**Computed density of states near the Fermi level, lattice parameter a and lattice parameter b of crystals of space group Pmmm**

We look at 6 crystals of space group Pmmm in this table. The density of states near the Fermi level, lattice parameter a and lattice parameter b were calculated with SOGGA, using VASP 6.6.1.

```
crystal     DOS within 0.2 eV of the Fermi level (states/eV per atom)   a (Å)  b (Å)
Al4CoNi2Cu                                                      0.476  2.8482  5.718
HfTa3C4                                                         0.312  3.1564  4.472
ZrTa3C4                                                         0.320  3.1653  4.487
TiTa3C4                                                         0.330  3.1114  4.406
Ta3MoC4                                                         0.384  3.1155  4.417
Al4CoNi2Ir                                                      0.451  2.8915  5.763
```

ZrTa3C4 has the largest lattice parameter a in the table, at 3.1653 Å. Al4CoNi2Cu has the smallest lattice parameter a, at 2.8482 Å. Compare the density of states near the Fermi level with the lattice parameter a. On the whole, a higher density of states near the Fermi level comes with a smaller lattice parameter a. ZrTa3C4 and HfTa3C4 break the pattern. ZrTa3C4 has the higher density of states near the Fermi level, at 0.320 states/eV per atom against 0.312 states/eV per atom. Its lattice parameter a, 3.1653 Å, is larger than the 3.1564 Å of HfTa3C4. Here is a group series: TiTa3C4 3.1114 Å, ZrTa3C4 3.1653 Å, HfTa3C4 3.1564 Å. Only one element is swapped, each time for the next one down. The lattice parameter a shows no steady trend.